Bulk modulus, Young's modulus, maximum zone-centre phonon frequency without LO shift and minimum optical phonon frequency of crystals that contain sulfur: calculated values

Using tblite and GFN1-xTB, we determined the bulk modulus, Young's modulus, maximum zone-centre phonon frequency without LO shift and minimum optical phonon frequency of 10 crystals that contain sulfur. The table summarizes these results.

| crystal | structure | bulk modulus (GPa) | Young's modulus (GPa) | max. phonon at Γ, no LO shift (cm⁻¹) | min. optical phonon at Γ (cm⁻¹) |
|---|---|---|---|---|---|
| ReW3Se6S2 | Pm | 52.7 | 75.20 | 411.9 | 20.6 |
| NbW2MoS8 | Pmm2 | 56.5 | 70.47 | 428.2 | 20.4 |
| NbW3SeS7 | Pm | 58.3 | 76.81 | 429.8 | 19.4 |
| ZrTi2MoS8 | C2/m | 26.8 | 36.85 | 338.1 | -79.6 |
| Ti3SiS8 | C2/m | 67.4 | 137.29 | 453.8 | 112.4 |
| ZrWS4 | Pc | 66.0 | 79.88 | 389.6 | 64.7 |
| LiMo3S6 | P-3m1 | 55.6 | 69.87 | 386.2 | 28.8 |
| Mo6PbSe4S4 | P-1 | 65.7 | 72.30 | 345.9 | 65.2 |
| VW3S8 | Pmm2 | 55.6 | 74.49 | 450.5 | 20.1 |
| TiMoS4 | Pm | 49.9 | 48.96 | 366.4 | 117.1 |

The data showed a general tendency for the Young's modulus to be higher where the maximum zone-centre phonon frequency without LO shift was higher. Against this tendency, the maximum zone-centre phonon frequency without LO shift of VW3S8 (450.5 cm⁻¹) exceeded that of ZrWS4 (389.6 cm⁻¹), while the Young's modulus of VW3S8, at 74.49 GPa, was lower than that of ZrWS4, at 79.88 GPa. Grouping the crystals showed a mean maximum zone-centre phonon frequency without LO shift of 373.0 cm⁻¹ for the 5 that contain molybdenum, against 427.1 cm⁻¹ for all others. Negative entries in the phonon frequency table stood for imaginary frequencies. These indicated that the structure, as given, was not a stable form.